**Data brief: bulk modulus, band gap, shear modulus and elastic constant C11 of crystals that contain potassium**

Below are bulk modulus, band gap, shear modulus and elastic constant C11 of 11 crystals that contain potassium. None of the values is measured. They were computed in SIESTA 5.4.2 with PW91.

```
crystal  structure  bulk modulus (GPa)  band gap (eV)  shear modulus (GPa)  C11 (GPa)
KMgAs       P4/nmm               26.85          1.149                   18       66.2
KBaI3       P4/mbm               12.88          3.478                    3       15.8
KAgCl2       P-3m1               28.87          2.755                    7       37.9
KMgP        P4/nmm               31.08          1.692                   21       76.2
KMgBi       P4/nmm               20.71          0.402                   13       48.6
KMgSb       P4/nmm               22.91          1.284                   15       54.1
KCaI3       P4/mbm               16.38          3.768                    8       22.8
KBiTe2        R-3m               28.73          1.098                   15       51.6
K10IN3       P-6m2               14.25          0.000                    5       22.5
KHfPBr2      P-6m2               40.11          0.404                    9       57.8
KF       rock salt               29.77          6.053                   18       62.8
```

No crystal here exceeds KMgP in elastic constant C11, at 76.2 GPa. None falls below KBaI3, at 15.8 GPa. The shear modulus and the elastic constant C11 tend to rise together. Crystals with a higher shear modulus mostly have a higher elastic constant C11. Compare KBiTe2 with KHfPBr2. The shear modulus of KBiTe2 is higher, at 15 GPa against 9 GPa. The elastic constant C11 of KBiTe2 is lower, at 51.6 GPa against 57.8 GPa. This breaks the trend. Down one group: KMgP 76.2 GPa, KMgAs 66.2 GPa, KMgSb 54.1 GPa, KMgBi 48.6 GPa. The elastic constant C11 falls at each step. The 3 crystals that contain iodine have a mean elastic constant C11 of 20.4 GPa. The others average 56.9 GPa.